Calculated values of effective hole mass and band gap follow for 8 crystals of three elements. Method: AM05. Program: ABINIT. The structures used here were relaxed in advance at the PBEsol level. The mean atomic mass comes from the formula, not from the calculations.

| crystal | hole mass (mₑ) | mean atomic mass (u) | band gap (eV) |
|---|---|---|---|
| B4AsP3 (I-42m) | 0.3 | 26.39 | 1.10 |
| LiBeSb (P4/nmm) | 0.2 | 45.90 | 0.61 |
| SiGe3C4 (P-43m) | 0.5 | 36.75 | 1.69 |
| InBN2 (P-4m2) | 0.3 | 38.41 | 0.86 |
| LiNbO2 (P6_3/mmc) | 0.6 | 32.96 | 1.66 |
| AlB2As3 (Imm2) | 0.2 | 45.56 | 0.38 |
| SrTiN2 (P4/nmm) | 0.3 | 40.88 | 0.70 |
| CaMgH4 (I4_1md) | 1.2 | 11.40 | 3.00 |

At the top of the range in band gap stands CaMgH4, with 3.00 eV. At the bottom stands AlB2As3, with 0.38 eV. The band gap and the effective hole mass broadly rise together in this table. Not every pair follows the tendency. SiGe3C4 has a larger band gap than LiNbO2 (1.69 eV and 1.66 eV), but its effective hole mass is smaller (0.5 mₑ and 0.6 mₑ). Mean band gap: 0.78 eV for the 3 crystals that contain boron, 1.53 eV for the rest.